Calculations with LDA in CP2K 2026.2 gave the minimum direct gap, electron affinity and ionisation energy listed here for 12 films that contain tin. Geometries were taken from a prior relaxation with r2SCAN.

| crystal | crystal structure | film | minimum direct gap (eV) | electron affinity (eV) | ionisation energy (eV) |
|---|---|---|---|---|---|
| SnSeS(110) | Imma | 8.0 Å | 0.58 | 5.377 | 6.0 |
| Cs2SnBr6(111) | Fm-3m | 6.2 Å | 1.69 | 4.851 | 6.5 |
| ZnSnO3(0001) | R-3 | 4.7 Å | 2.51 | 4.702 | 7.2 |
| MgSnAs2(110) | I-42d | 10.8 Å | 0.95 | 4.465 | 5.3 |
| Cu2SnTe3(100) | Imm2 | 4.3 Å | 0.32 | 4.440 | 4.8 |
| GeSn5C4(11-20) | R3m | 3.7 Å | 0.79 | 4.406 | 5.2 |
| Cs2SnCl6(111) | Fm-3m | 11.9 Å | 2.63 | 4.283 | 6.9 |
| Si3Sn(100) | P2/m | 22.8 Å, H-capped | 0.37 | 4.048 | 4.4 |
| Sn2Pb3Se4S(11-20) | R3m | 8.5 Å | 0.96 | 3.822 | 4.7 |
| Ge3Sn(10-10) | P-3m1 | 14.4 Å, H-capped | 0.16 | 3.792 | 4.0 |
| Si3GeSn2(100) | Imm2 | 6.1 Å, H-capped | 0.89 | 3.645 | 4.5 |
| SiSn(11-20) | wurtzite | 8.4 Å, H-capped | 1.80 | 3.282 | 4.8 |

Cs2SnCl6(111) has the largest minimum direct gap, 2.63 eV, while Ge3Sn(10-10) has the smallest, 0.16 eV. The ionisation energy and the minimum direct gap tend to rise together: a higher ionisation energy usually goes with a larger minimum direct gap. SnSeS(110) departs from this pattern relative to Sn2Pb3Se4S(11-20). Its ionisation energy is higher, 6.0 eV against 4.7 eV, while its minimum direct gap is smaller, 0.58 eV against 0.96 eV.